Crystals of three elements: calculated volume per atom and Debye temperature

The entries of the following table give the volume per atom and Debye temperature of 17 crystals of three elements, as computed with MACE-MPA-0 in MACE 0.3.16.

| crystal | structure | volume per atom (Å³) | elastic Debye temperature (K) |
|---|---|---|---|
| B4As3P | P-43m | 13.292 | 592.96 |
| Al6SbN5 | Cm | 13.687 | 517.36 |
| TiRu3O8 | C2/m | 10.919 | 491.63 |
| Ta2W3N5 | Cm | 10.290 | 458.11 |
| Zr5As3C2 | R-3m | 17.161 | 454.82 |
| Al3RhIr2 | P-3m1 | 13.608 | 424.75 |
| CoPtSi2 | Pmc2_1 | 13.444 | 416.48 |
| AlCu2Mo | P4/mmm | 13.259 | 380.73 |
| YSc3N | Pm-3m | 19.825 | 370.04 |
| Ta8BC3 | P422 | 13.202 | 369.05 |
| ZnCo2Se4 | spinel | 19.091 | 309.28 |
| FeCu2Mo | Pmmm | 12.936 | 304.38 |
| AlGa4Sb5 | I-4 | 29.816 | 239.75 |
| BaCuGe3 | Fmm2 | 22.043 | 229.90 |
| Si5Sn2Pb | Cmm2 | 26.060 | 226.61 |
| InCuSe2 | Amm2 | 25.430 | 186.71 |
| GePb3C2 | P3m1 | 22.650 | 162.38 |

Of the crystals listed, B4As3P has the highest Debye temperature (592.96 K), while the lowest Debye temperature belongs to GePb3C2 (162.38 K). In these crystals, a larger volume per atom generally goes along with a lower Debye temperature. The trend does not hold for every pair. For Zr5As3C2 the volume per atom is 17.161 Å³, larger than the 12.936 Å³ of FeCu2Mo, but the Debye temperature of Zr5As3C2 is 454.82 K, which is higher than the 304.38 K found for FeCu2Mo. Al6SbN5 and Ta8BC3 also go against the tendency. Although the volume per atom of Al6SbN5 is larger (13.687 Å³ compared with 13.202 Å³ for Ta8BC3), its Debye temperature of 517.36 K is higher than the 369.05 K found for Ta8BC3. For B4As3P and CoPtSi2, the volume per atom takes almost the same value (13.292 Å³ and 13.444 Å³), whereas the Debye temperature clearly does not (592.96 K and 416.48 K).